Below are 8 crystals that contain boron with their minimum direct gaps, as calculated in Quantum ESPRESSO 7.5 with LDA. The crystal structures had been relaxed with rVV10 before these calculations. Keep in mind that the mean atomic mass is worked out from the formula alone.

| crystal | structure | minimum direct gap (eV) | mean atomic mass (u) |
|---|---|---|---|
| AlB5As6 | P-62m | 0.6 | 44.2 |
| GaB3P2N2 | Pmm2 | 1.4 | 24.0 |
| AlB5P6 | P-62m | 0.6 | 22.2 |
| AlB3N4 | Amm2 | 2.6 | 14.4 |
| AlB5N6 | P-62m | 3.7 | 13.8 |
| AlBN2 | C2/m | 2.9 | 16.5 |
| Ga2B2AsN3 | Pmm2 | 1.1 | 34.8 |
| GaB3As2N2 | Pmm2 | 1.1 | 35.0 |

On the whole, the mean atomic mass and the minimum direct gap move in opposite directions: a higher mean atomic mass tends to come with a smaller minimum direct gap. The trend breaks for Ga2B2AsN3 and AlB5P6. Ga2B2AsN3 has a mean atomic mass of 34.8 u and AlB5P6 one of 22.2 u, yet the minimum direct gap is 1.1 eV for Ga2B2AsN3 and 0.6 eV for AlB5P6, so larger for Ga2B2AsN3. Crystals that contain arsenic (3 of them) have a mean minimum direct gap of 0.9 eV, compared with 2.2 eV for the others.